Maximum atomic spin moment and gap between filled and empty levels for a set of point defects in crystals that contain titanium

The table below lists the maximum atomic spin moment and gap between filled and empty levels of 8 point defects in crystals that contain titanium, calculated with PBE0 in VASP. Before these calculations, the structures had been relaxed with another method, PBEsol.

| crystal | crystal structure | defect | max. spin moment of an atom (μB) | gap between filled and empty levels (eV) |
|---|---|---|---|---|
| BaSrZrTiO6 | F-43m | 16.7% N | 0.55 | 1.3 |
| HfTiO4 | Pmc2_1 | Sc-doped, cell of 24 atoms | 0.46 | 1.3 |
| ZrHf2TiO8 | P-42m | Li interstitial, cell of 25 atoms | 0.47 | 0.0 |
| TiSi5N8 | Pm | S-doped, cell of 28 atoms | 0.63 | 0.0 |
| TiSi3C4 | Pmm2 | Si vacancy (site 2 of 2), cell of 31 atoms | 0.38 | 1.9 |
| HfTi3O8 | P2/m | Ti vacancy (site 1 of 2), cell of 23 atoms | 0.62 | 1.5 |
| Cs2TiCl6 | Fm-3m | S-doped, cell of 36 atoms | 0.51 | 2.2 |
| TiSiO4 | P321 | 4.17% N | 0.59 | 2.6 |

If you sort the crystals by maximum atomic spin moment, the gap between filled and empty levels column shows no clear pattern.